# Table of films that contain mercury with surface energy and work function

This table covers 18 films that contain mercury. It shows the surface energy and work function of each. The values were computed with PBEsol, using VASP.

<table>
<tr><th>crystal</th><th>crystal structure</th><th>film</th><th>surface energy (J/m²)</th><th>work function (eV)</th></tr>
<tr><td>Al4NiHg(11-20)</td><td>R-3m</td><td>6.2 Å</td><td>1.285</td><td>4.53</td></tr>
<tr><td>BaHgPb(001)</td><td>C2/m</td><td>12.2 Å</td><td>0.484</td><td>2.83</td></tr>
<tr><td>BaHg(110)</td><td>CsCl type</td><td>11.6 Å</td><td>0.487</td><td>2.62</td></tr>
<tr><td>KHg2(110)</td><td>Imma</td><td>10.8 Å</td><td>0.321</td><td>2.83</td></tr>
<tr><td>HgGeSe2(100)</td><td>Pmn2_1</td><td>5.9 Å</td><td>0.418</td><td>5.42</td></tr>
<tr><td>Hg2P3Cl(001)</td><td>C2/c</td><td>15.0 Å</td><td>0.779</td><td>5.35</td></tr>
<tr><td>CaHgSb(10-10)</td><td>P-62m</td><td>6.9 Å</td><td>0.525</td><td>3.92</td></tr>
<tr><td>In2Hg(100)</td><td>I4/mmm</td><td>8.6 Å</td><td>0.471</td><td>4.06</td></tr>
<tr><td>MgHg2(001)</td><td>I4/mmm</td><td>8.8 Å</td><td>0.741</td><td>4.19</td></tr>
<tr><td>LaHg2(11-20)</td><td>P6/mmm</td><td>10.0 Å</td><td>0.990</td><td>3.90</td></tr>
<tr><td>Mg2Hg(100)</td><td>Pnma</td><td>6.1 Å</td><td>0.723</td><td>3.58</td></tr>
<tr><td>Tl2HgSiTe4(001)</td><td>I-42m</td><td>7.0 Å</td><td>0.541</td><td>5.00</td></tr>
<tr><td>Li4MgHg2Ge(11-20)</td><td>R3m</td><td>11.4 Å</td><td>0.714</td><td>3.69</td></tr>
<tr><td>Na2HgSn(110)</td><td>F-43m</td><td>7.6 Å</td><td>0.388</td><td>2.54</td></tr>
<tr><td>HgSnPb2(010)</td><td>Cm</td><td>5.1 Å</td><td>0.377</td><td>4.11</td></tr>
<tr><td>NaScCdHg(110)</td><td>P4mm</td><td>9.8 Å</td><td>0.795</td><td>3.44</td></tr>
<tr><td>HgTe(100)</td><td>I-4m2</td><td>14.7 Å</td><td>0.190</td><td>4.57</td></tr>
<tr><td>InHg2(100)</td><td>I4/mmm</td><td>9.2 Å</td><td>0.434</td><td>4.22</td></tr>
</table>

The surface energy and the work function seem unrelated in this set. The work function ranges from 2.54 eV to 5.42 eV. The low end is Na2HgSn(110). The high end is HgGeSe2(100).